### Results for crystals of two elements: volume per atom, Fermi velocity, Drude plasma energy and product of resistivity and mean free path

The volume per atom, Fermi velocity, Drude plasma energy and product of resistivity and mean free path of 10 crystals of two elements were computed at the r2SCAN level with the unnamed code. The table below gives the results.

```
crystal  structure  volume per atom (Å³)  mean Fermi velocity (×10⁵ m/s)  Drude plasma energy (eV)  resistivity × mean free path (×10⁻¹⁶ Ω m²)
CuRh         P-3m1                  12.8                            3.47                      6.39                                        6.73
VMo3          Immm                  15.0                            6.88                      7.24                                        7.88
WSi      CsCl type                  14.0                            4.83                      8.19                                        4.52
AgRu3       P4/mmm                  14.5                            3.79                      6.93                                        5.12
CoB      CsCl type                   7.4                            2.94                      5.03                                       11.77
Ag3Sn       I4/mmm                  18.9                            9.58                      7.05                                       11.17
CuPt          Pmmn                  13.6                            3.90                      5.66                                        8.28
TaNb2       I4/mmm                  18.0                            5.05                      8.21                                        4.65
AgW3          Cmmm                  16.2                            5.39                      6.03                                        8.76
TaCu2       P6/mmm                  13.5                            5.47                      4.85                                       14.90
```

Across the table, the volume per atom ranged from 7.4 Å³ for CoB to 18.9 Å³ for Ag3Sn. Where the volume per atom was larger, the Fermi velocity was usually higher too. AgRu3 and TaCu2 went against this tendency. AgRu3 had the larger volume per atom (14.5 Å³ against 13.5 Å³), yet its Fermi velocity (3.79 ×10⁵ m/s) was lower than that of TaCu2 (5.47 ×10⁵ m/s). For the 3 entries that contain silver, the mean volume per atom came to 16.5 Å³. For the others it came to 13.5 Å³.